Crystals of three elements: elastic constant C13, volume per atom and elastic constant C11

The elastic constant C13, volume per atom and elastic constant C11 shown here were calculated for 8 crystals of three elements with MACE at the MACE-MPA-0 level.

```
crystal  structure  C13 (GPa)  volume per atom (Å³)  C11 (GPa)
Ni8CN       P4/mmm      139.6                 10.11      371.3
VHI       P6_3/mmc        8.5                 23.58       49.0
TiNbN2        P321      168.3                 10.96      427.9
NbVO4        P-4m2       89.3                 10.26      375.2
Ta2FeRu     P4/mmm      200.1                 15.08      306.5
Li4HgP2       R-3m       11.6                 19.24       76.9
Hf4MoN5       R-3m      207.5                 11.46      420.3
NbRuN2         P-6      153.6                 11.00      154.1
```

No crystal in the table exceeds the volume per atom of VHI, 23.58 Å³, and none falls below that of Ni8CN, 10.11 Å³. Most crystals with a higher elastic constant C11 have a smaller volume per atom, with some exceptions.

Compare TiNbN2 and Ni8CN. With 427.9 GPa, the elastic constant C11 of TiNbN2 is higher than the 371.3 GPa of Ni8CN, yet its volume per atom, 10.96 Å³, is larger than 10.11 Å³. Averaged over the 4 crystals that contain nitrogen, the volume per atom is 10.88 Å³. For the remaining crystals it is 17.04 Å³.